## Crystals that contain indium: band gaps

We calculate the band gaps of 9 crystals that contain indium with TPSS, running VASP 6.6.1, and collect the results in this table. The crystal structures come from an earlier relaxation with PBEsol. We derive the mean atomic mass from the chemical formula, not from the calculations.

| crystal | structure | band gap (eV) | mean atomic mass (u) |
|---|---|---|---|
| Cs2InCoF6 | Fm-3m | 0.00 | 55.36 |
| InAs | rock salt | 0.00 | 94.87 |
| YSc3AlInN6 | Cm | 0.91 | 37.47 |
| Ga4In3P7 | R3m | 0.94 | 60.01 |
| Al4InP5 | R3m | 1.14 | 37.76 |
| Al3Ga2InAs6 | Pm | 1.16 | 65.40 |
| AlInAsP | Pmm2 | 1.22 | 61.92 |
| Al3In2As5 | C2 | 1.23 | 68.52 |
| Al3Ga2InP6 | Pm | 1.57 | 43.42 |

Knowing the band gap of a crystal here tells little about its mean atomic mass.